## Crystals of three elements, calculated minimum direct gap and effective hole mass

The minimum direct gap and effective hole mass shown here for 11 crystals of three elements are calculated values. SIESTA was used, with vdW-DF-C09 as the method. All structures had been relaxed beforehand, with r2SCAN. The mean atomic mass column is obtained from the formula alone, not from the calculations.

| crystal | mean atomic mass (u) | minimum direct gap (eV) | hole mass (mₑ) |
|---|---|---|---|
| HfTi3O8 (Pmmm) | 37.51 | 1.8 | 2.21 |
| MgZn7O8 (Cm) | 38.12 | 1.2 | 0.60 |
| MgZn3S4 (Pm) | 43.59 | 2.5 | 0.47 |
| GeSn3O8 (Immm) | 46.40 | 0.7 | 1.38 |
| Zr3HfO8 (Pmmm) | 48.35 | 3.5 | 1.93 |
| HfSn3O8 (Pmmm) | 55.22 | 1.4 | 1.56 |
| MgCd3S4 (Pm) | 61.22 | 1.6 | 0.44 |
| MgZnSe2 (P3m1) | 61.91 | 1.8 | 0.41 |
| LaLuO3 (P3m1) | 72.38 | 4.3 | 1.08 |
| Cd3Se2S (Cm) | 87.87 | 0.7 | 0.26 |
| MgHg3S4 (Pm) | 94.29 | 0.4 | 0.18 |

Among the listed crystals, the effective hole mass is largest for HfTi3O8, at 2.21 mₑ, and smallest for MgHg3S4, at 0.18 mₑ. Crystals with a higher mean atomic mass tend to have a smaller effective hole mass. An exception is found for Zr3HfO8 and MgZn7O8: the mean atomic mass of Zr3HfO8 is higher (48.35 u against 38.12 u), yet its effective hole mass is larger (1.93 mₑ against 0.60 mₑ). The mean atomic mass of HfTi3O8, 37.51 u, is close to that of MgZn7O8, 38.12 u. The effective hole mass, however, is 2.21 mₑ for HfTi3O8 and 0.60 mₑ for MgZn7O8. The 3 crystals that contain hafnium have a mean effective hole mass of 1.90 mₑ, the others one of 0.60 mₑ.